Crystals that contain silicon: transverse speed of sound and longitudinal speed of sound

The calculations cover 9 crystals that contain silicon. They were run with PET-OMAD-S in UPET. The table collects the resulting transverse speed of sound and longitudinal speed of sound. Note the difference in origin: the mean atomic mass is set by the formula, while the other values are calculated.

```
crystal	structure	mean atomic mass (u)	transverse speed of sound (km/s)	longitudinal speed of sound (km/s)
SiGe3Sn2N8	Cm	42.53	4.63	7.78
TiVSi2	Cmmm	38.74	3.49	6.92
Hf4Si3GeS4	I-42m	83.26	3.16	5.45
Si3Ge3SnC	Pmm2	54.11	3.02	5.48
PdPtSi	half-Heusler	109.86	1.83	4.55
W2Si3Ge	Amm2	87.43	3.91	6.33
ZrTi2VSi4	Pmmm	43.78	3.18	6.38
TaNbSiGe	Pmm2	93.64	2.39	5.00
ZrVPd2Si4	Pmmm	58.42	2.49	5.64
```

A higher longitudinal speed of sound usually means a higher transverse speed of sound in this table. The link is a tendency, not an exact one. An exception appears with ZrVPd2Si4 and Hf4Si3GeS4. Of the two, ZrVPd2Si4 has the higher longitudinal speed of sound: 5.64 km/s versus 5.45 km/s. Its transverse speed of sound, however, is lower: 2.49 km/s versus 3.16 km/s. Of all crystals in the table, SiGe3Sn2N8 has the highest transverse speed of sound, at 4.63 km/s. The lowest transverse speed of sound belongs to PdPtSi, at 1.83 km/s.